The table below lists the defect formation energy and maximum shift of a host atom of 7 sulfur vacancies, all calculated with PET-MAD-S 1.6+D3(BJ) in UPET.

```
crystal,crystal structure,defect,defect formation energy (eV),max. shift of a host atom (Å)
WMoS4,R3m,"S vacancy (site 3 of 4), cell of 23 atoms",3.73,0.046
GeS2,I-42d,"S vacancy, cell of 29 atoms",0.92,0.531
WMo3Se4S4,Cm,"S vacancy (site 3 of 4), cell of 23 atoms",3.37,0.084
Al4TeSe2S,P3m1,"S vacancy, cell of 31 atoms",4.55,0.170
SnSeS,P3m1,"S vacancy (site 4 of 4), cell of 35 atoms",1.78,0.627
WMo3Se5S3,P3m1,"S vacancy (site 3 of 3), cell of 35 atoms",3.34,0.208
W4SeS7,–,"S vacancy (site 2 of 3), sheet, cell of 35 atoms",3.31,0.087
```

In this set, no crystal has a defect formation energy above that of the S vacancy in Al4TeSe2S (4.55 eV), and none has one below that of the S vacancy in GeS2 (0.92 eV). If we order the crystals by maximum shift of a host atom, the defect formation energy mostly falls along the list. Not every pair follows this. Although the S vacancy in Al4TeSe2S has a larger maximum shift of a host atom than the S vacancy in WMo3Se4S4 (0.170 Å against 0.084 Å), its defect formation energy is higher (4.55 eV against 3.37 eV). The defect energies assume that atoms are exchanged with the pure elements, and the defects carry no charge.